**Crystals of space group P-4m2 that contain silicon compared by formation energy, band gap, volume per atom and density**

Calculations with PBE in VASP 6.6.1 give the formation energy, band gap, volume per atom and density of 7 crystals of space group P-4m2 that contain silicon, collected in the table below. Volumes from PBE usually come out slightly larger than measured ones, so its densities run slightly too low.

\begin{tabular}{lrrrr}
\hline
crystal & formation energy (eV/atom) & band gap (eV) & volume per atom (Å³) & density (g/cm³) \\
\hline
ZrSiO4 & -2.557 & 2.08 & 10.6 & 4.800 \\
ZrTa2SiO8 & -2.459 & 0.00 & 10.8 & 7.797 \\
Li4Ti2SiGeO10 & -2.523 & 3.36 & 10.8 & 3.268 \\
Li4Hf2SiGeO10 & -2.641 & 4.51 & 11.4 & 5.237 \\
Li4Zr2SiGeO10 & -2.599 & 4.37 & 11.6 & 3.743 \\
CrMo5Si2 & -0.291 & 0.00 & 14.3 & 8.530 \\
SiGeSn2 & 0.096 & 0.00 & 28.9 & 4.852 \\
\hline
\end{tabular}

- As a rule, the formation energy falls as the band gap rises in this table.
- The tendency has exceptions, among them Li4Ti2SiGeO10 and ZrSiO4. Although the band gap of Li4Ti2SiGeO10 is larger, at 3.36 eV against 2.08 eV, its formation energy is higher: −2.523 eV/atom against −2.557 eV/atom.
- SiGeSn2 tops the list for formation energy with 0.096 eV/atom, while Li4Hf2SiGeO10 comes last with −2.641 eV/atom.